## Results for sheets that contain zinc: ionisation energy and minimum direct gap

Using VASP with HSEsol, we computed the ionisation energy and minimum direct gap of 6 sheets that contain zinc. The table gives the values. Before these calculations, all structures had already been relaxed with PBEsol.

| crystal | ionisation energy (eV) | minimum direct gap (eV) |
|---|---|---|
| ZnBi2S4 | 6.5 | 2.001 |
| ZnHgBr4 | 7.6 | 3.173 |
| ZnCdBr4 | 7.9 | 4.652 |
| CaZnBr4 | 8.2 | 4.689 |
| ZnCl2 | 8.8 | 6.194 |
| CaZnCl4 | 8.9 | 5.840 |

- Of the crystals in the table, ZnCl2 had the largest minimum direct gap (6.194 eV) and ZnBi2S4 the smallest minimum direct gap (2.001 eV).
- There was a general trend in the table for the minimum direct gap to be larger when the ionisation energy was higher.
- Comparing CaZnCl4 with ZnCl2 gave an exception. CaZnCl4 had a higher ionisation energy, 8.9 eV against 8.8 eV, and still a minimum direct gap that was smaller, 5.840 eV against 6.194 eV.